## Calculated density and elastic constant C12 of crystals that contain oxygen

This section turns to 11 crystals that contain oxygen, whose density and elastic constant C12 were computed with SevenNet-l3i5 as implemented in SevenNet and are listed in the table that follows.

```
crystal,density (g/cm³),C12 (GPa)
K3SbO3 (I-43m),3.021,14
MgAl4SnO8 (F-43m),4.129,139
YGaO3 (P6_3/mmc),5.358,111
Sr2ZrSnO6 (P4/mmm),5.566,117
LaVSO2 (P4/mmm),5.637,207
Ga2Cd4O7 (P6_3/mmc),6.246,116
KNb2BiO6 (P4/mmm),6.480,101
HfNbO4 (I4_1md),7.384,53
CdPbO3 (R32),8.345,110
NbSnPb2O6 (P4/mmm),8.543,115
BaHf2PbO6 (P4/mmm),9.066,88
```

Within this set, LaVSO2 has the highest elastic constant C12, at 207 GPa, whereas K3SbO3 has the lowest elastic constant C12, at 14 GPa. For the crystals considered here, knowing the density says little about the elastic constant C12, as no consistent relation between them can be seen. Sr2ZrSnO6 and LaVSO2 have nearly the same density, 5.566 g/cm³ and 5.637 g/cm³, yet their values of elastic constant C12 differ clearly, at 117 GPa and 207 GPa.